For 12 crystals with the half-Heusler structure, Young's modulus and maximum zone-centre phonon frequency without LO shift were calculated with LDA using GPAW. The results are listed below.

| crystal | Young's modulus (GPa) | max. phonon at Γ, no LO shift (cm⁻¹) |
|---|---|---|
| ZnGaAu | 31 | 168 |
| TiCoBi | 169 | 250 |
| HfPtSi | 193 | 267 |
| HfPdGe | 167 | 213 |
| ZrCoP | 247 | 311 |
| HfRhAs | 167 | 221 |
| LiAlSn | 86 | 287 |
| LuPdSb | 138 | 168 |
| TiCoP | 296 | 350 |
| HfNiSi | 250 | 316 |
| HfPdSi | 178 | 276 |
| YCdPb | 25 | 159 |

The table shows a tendency for Young's modulus to be higher where maximum zone-centre phonon frequency without LO shift is higher. Compare LiAlSn and TiCoBi: LiAlSn has the higher maximum zone-centre phonon frequency without LO shift (287 cm⁻¹, 250 cm⁻¹), yet its Young's modulus of 86 GPa is lower than that of TiCoBi, 169 GPa. Replacing one element by the next heavier one in its group lowers maximum zone-centre phonon frequency without LO shift each time: HfNiSi 316 cm⁻¹, HfPdSi 276 cm⁻¹, HfPtSi 267 cm⁻¹.